### Volume per atom and density for a set of crystals of space group P-3m1

We computed the volume per atom and density of 7 crystals of space group P-3m1 with r2SCAN in VASP 6.6.1. The values are listed below.

| crystal | volume per atom (Å³) | density (g/cm³) |
|---|---|---|
| CaAg2S2 | 20.7 | 5.12 |
| GeSn2 | 31.0 | 5.53 |
| Al3Ag2 | 17.6 | 5.60 |
| LuY2Cd3 | 25.5 | 7.49 |
| Hf2Ti4CN | 15.0 | 7.92 |
| TiTa | 17.9 | 10.61 |
| ZrHf3Nb2N6 | 11.4 | 10.92 |

Among the crystals in the table, GeSn2 has the largest volume per atom (31.0 Å³) and ZrHf3Nb2N6 has the smallest volume per atom (11.4 Å³). Looking down the table, one sees that the density mostly runs opposite to the volume per atom: crystals with a larger volume per atom usually have a lower density.

The trend does not hold for GeSn2 and CaAg2S2. Although GeSn2 has the larger volume per atom of the two (31.0 Å³ against 20.7 Å³), its density is higher than that of CaAg2S2 (5.53 g/cm³ against 5.12 g/cm³). The higher density of GeSn2 comes from its heavier atoms: the mean atomic mass is 103.3 u, while that of CaAg2S2 is 64.0 u. As density is mean atomic mass over volume per atom, this outweighs the larger volume per atom of GeSn2. The volume per atom hardly distinguishes Al3Ag2 (17.6 Å³) from TiTa (17.9 Å³), but the density does: 5.60 g/cm³ against 10.61 g/cm³.